## Computed net spin moments per atom for a set of crystals of two elements

For 17 crystals of two elements, the net spin moments per atom were determined by calculation. The method was PBE and the code was GPAW. Structural relaxation was carried out beforehand at the LDA level. The column for mean atomic mass is taken from the formula and is not a result of the calculations.

| crystal | structure | mean atomic mass (u) | net moment per atom (μB) |
|---|---|---|---|
| MnS2 | Pa-3 | 39.69 | 0.336 |
| Cr2S3 | R-3 | 40.03 | 0.000 |
| Fe3C | Pnma | 44.89 | 1.136 |
| Fe7Co | Im-3m | 56.23 | 2.105 |
| Mn2As | P4/nmm | 61.60 | 0.000 |
| Fe7Pd | Im-3m | 62.17 | 2.141 |
| Fe2As | P4/nmm | 62.20 | 0.000 |
| MnGa | P4/mmm | 62.33 | 1.155 |
| MnSe2 | Pa-3 | 70.96 | 0.348 |
| Fe7Pt | Im-3m | 73.25 | 2.235 |
| MnPd | CsCl type | 80.68 | 0.000 |
| MnTe2 | Pa-3 | 103.38 | 0.369 |
| Ni2Pt | I4/mmm | 104.16 | 0.505 |
| Ni2Pt | Cmcm | 104.16 | 0.535 |
| MnAu | CsCl type | 125.95 | 0.000 |
| NiPt | WC type | 126.89 | 0.509 |
| MnHg | CsCl type | 127.76 | 0.000 |

No clear relationship between the net spin moment per atom and the mean atomic mass emerges from this table. Averaged over the 5 crystals that contain iron, the net spin moment per atom is 1.523 μB. For the other crystals the mean is 0.313 μB. A monotonic increase in the net spin moment per atom is found for MnS2 0.336 μB, MnSe2 0.348 μB, MnTe2 0.369 μB, whose members differ by one element from the same group.